The table holds calculated defect formation energy, maximum shift of a host atom and outward shift of the neighbours. It covers 12 point defects in crystals that contain oxygen. The calculations used rev-vdW-DF2 in VASP.

| crystal | crystal structure | defect | defect formation energy (eV) | max. shift of a host atom (Å) | mean outward shift of neighbours (Å) |
|---|---|---|---|---|---|
| WMoO6 | Pm | Mo vacancy, cell of 31 atoms | 10.8 | 1.49 | −0.30 |
| NiPO3 | C2/m | Ni-on-P antisite, cell of 30 atoms | 2.6 | 0.88 | −0.18 |
| Al2CdSnO6 | P-3m1 | O vacancy (next to 3 Al), cell of 29 atoms | 6.4 | 0.44 | −0.04 |
| AgNO2 | Imm2 | Ag vacancy, cell of 31 atoms | 0.8 | 0.32 | 0.06 |
| Mg3H4O5 | P-3m1 | Mg vacancy (site 2 of 2), cell of 47 atoms | 9.8 | 0.28 | 0.17 |
| SnO | P4/nmm | Sn vacancy, cell of 31 atoms | −0.6 | 0.21 | 0.21 |
| AlHO2 | Cmc2_1 | Al vacancy, cell of 31 atoms | 12.7 | 0.19 | 0.15 |
| MgSn3O4 | I4mm | O vacancy, cell of 31 atoms | 4.5 | 0.17 | −0.01 |
| CoSO | P3m1 | S vacancy, cell of 26 atoms | 0.8 | 0.14 | 0.12 |
| MgO | rock salt | Mg vacancy, cell of 31 atoms | 2.7 | 0.10 | 0.10 |
| SiO2 | I4/mcm | O vacancy, cell of 23 atoms | 1.7 | 0.08 | −0.05 |
| PbO | P4/nmm | O vacancy, −1.5% biaxial strain in the (001) plane, cell of 31 atoms | 3.6 | 0.07 | −0.07 |

In this table the maximum shift of a host atom and the defect formation energy show no clear relation. The largest maximum shift of a host atom belongs to the Mo vacancy in WMoO6, at 1.49 Å. The smallest maximum shift of a host atom belongs to the O vacancy in PbO, at 0.07 Å. Defect energies here are for neutral defects. Atoms are exchanged with the pure elements.